This table holds calculated refractive indices at 589 nm with excitons for 6 crystals of space group I-42d. The method was G0W0+BSE, run in VASP. The calculations used structures already relaxed with a different method, r2SCAN. Unlike the other values, the mean atomic mass is simply worked out from the formula.

| crystal | refractive index at 589 nm, with excitons | mean atomic mass (u) |
|---|---|---|
| LiAlS2 | 2.11 | 24.51 |
| SiS2 | 2.32 | 30.74 |
| LiGaS2 | 2.27 | 35.20 |
| LiYS2 | 2.11 | 39.99 |
| LiInS2 | 2.33 | 46.47 |
| SiSe2 | 2.56 | 62.01 |

Here mean atomic mass and refractive index at 589 nm with excitons mostly rise together. A higher mean atomic mass usually comes with a higher refractive index at 589 nm with excitons. Compare LiYS2 and SiS2. LiYS2 has the higher mean atomic mass, 39.99 u against 30.74 u. But its refractive index at 589 nm with excitons, 2.11, is lower than the 2.32 of SiS2. Down one group of the periodic table the refractive index at 589 nm with excitons climbs step by step: LiAlS2 2.11, LiGaS2 2.27, LiInS2 2.33.